For 8 films with (110) faces, the table lists electron affinity and surface energy. These are calculated values, obtained with PBEsol in the unnamed plane-wave code.

<table>
<tr><th>crystal</th><th>crystal structure</th><th>film</th><th>electron affinity (eV)</th><th>surface energy (J/m²)</th></tr>
<tr><td>SrCl2(110)</td><td>fluorite</td><td>22.0 Å</td><td>1.474</td><td>0.305</td></tr>
<tr><td>LaH3(110)</td><td>Fm-3m</td><td>5.8 Å</td><td>1.646</td><td>0.967</td></tr>
<tr><td>ScN(110)</td><td>zinc blende</td><td>10.3 Å</td><td>2.040</td><td>1.670</td></tr>
<tr><td>YSc2N3(110)</td><td>I4/mmm</td><td>4.6 Å</td><td>2.680</td><td>1.118</td></tr>
<tr><td>CuI(110)</td><td>zinc blende</td><td>8.4 Å</td><td>2.921</td><td>0.164</td></tr>
<tr><td>TiPtGe(110)</td><td>half-Heusler</td><td>10.5 Å</td><td>4.216</td><td>2.159</td></tr>
<tr><td>TiO2(110)</td><td>Pbcn</td><td>3.5 Å</td><td>4.462</td><td>0.702</td></tr>
<tr><td>CdF2(110)</td><td>fluorite</td><td>15.2 Å</td><td>4.579</td><td>0.582</td></tr>
</table>

The electron affinity and the surface energy seem to vary quite independently of each other in these crystals. The electron affinity is largest for CdF2(110), at 4.579 eV, and smallest for SrCl2(110), at 1.474 eV.